We calculated density and Debye temperature for 12 crystals that contain iron. The method was SevenNet-0 and the program was SevenNet. The results are collected in the table below.

| crystal | structure | density (g/cm³) | elastic Debye temperature (K) |
|---|---|---|---|
| AlGaFe2F10 | C2/m | 3.69 | 446.9 |
| TiFeSb | half-Heusler | 7.25 | 335.9 |
| VFeCoNi | Pmmm | 8.27 | 344.2 |
| MnFe3Ni12 | P4/mmm | 8.66 | 384.6 |
| FeNi2 | I4/mmm | 8.94 | 338.4 |
| MnFeCo2 | P4mm | 9.12 | 511.7 |
| Fe2Rh2N | P4/mmm | 9.20 | 361.7 |
| Fe3Co3Pb2C2 | Pmmm | 10.78 | 306.0 |
| Fe2PdPt | Pmmm | 12.41 | 306.8 |
| FeCoPdIr | Pmmm | 13.10 | 285.0 |
| Fe7CoPt8 | Cmmm | 15.06 | 277.2 |
| Fe2Ni2AuPt3 | Pmm2 | 15.24 | 258.3 |

MnFeCo2 has the highest Debye temperature in the table, 511.7 K. At the other end, Fe2Ni2AuPt3 has the lowest Debye temperature, 258.3 K. Sorting the rows by density reveals a pattern. Crystals whose density is higher tend to have a Debye temperature that is lower, though not in every case. MnFeCo2 and TiFeSb go against this tendency. MnFeCo2 has the higher density of the two (9.12 g/cm³ and 7.25 g/cm³), but its Debye temperature of 511.7 K is higher than that of TiFeSb, which is 335.9 K.